Using GPAW 26.7.0 with PBEsol, we computed the density, Young's modulus and elastic constant C44 of 18 crystals that contain cobalt. The table summarizes the results.

\begin{tabular}{lrrrr}
\hline
crystal & structure & density (g/cm³) & Young's modulus (GPa) & C44 (GPa) \\
\hline
AlCo2Mo & P4/mmm & 8.4 & 358.8 & 182.9 \\
CoNi & P4/mmm & 9.3 & 313.2 & 167.2 \\
Mn2FeCo & Heusler & 8.5 & 271.3 & 163.6 \\
MnCo2Si & Heusler & 7.7 & 308.4 & 160.0 \\
FeCo3 & Cu3Au type & 9.0 & 260.6 & 151.8 \\
LuYCo6B4 & P6/mmm & 8.7 & 340.4 & 148.9 \\
CoSi & P2\_13 & 6.8 & 322.6 & 128.6 \\
Al4CoRh2Ru & P4mm & 7.7 & 306.1 & 127.8 \\
TaAlCo2 & P4/mmm & 10.8 & 260.6 & 126.8 \\
HfCo3 & Cu3Au type & 11.8 & 226.6 & 118.7 \\
NbCoGe & half-Heusler & 8.3 & 270.6 & 105.9 \\
LiGa2Co & Heusler & 6.9 & 152.2 & 100.5 \\
ZrInFeCo & F-43m & 9.1 & 237.2 & 99.4 \\
CoGe & P2\_13 & 9.1 & 228.6 & 96.6 \\
LuCoCuP2 & I-4m2 & 8.8 & 206.9 & 95.7 \\
ScCo3C & Pm-3m & 7.2 & 284.4 & 87.8 \\
CoAg & P4/nmm & 10.1 & 147.1 & 68.7 \\
AlCoCu & half-Heusler & 6.1 & 32.9 & 13.3 \\
\hline
\end{tabular}

As the elastic constant C44 rises, the Young's modulus mostly rises too, though not in every case. HfCo3 runs against this trend: its elastic constant C44 is higher than that of ScCo3C (118.7 GPa against 87.8 GPa), yet its Young's modulus, at 226.6 GPa, is lower than the 284.4 GPa of ScCo3C. Of all entries, AlCo2Mo has the highest Young's modulus, at 358.8 GPa, and AlCoCu the lowest, at 32.9 GPa.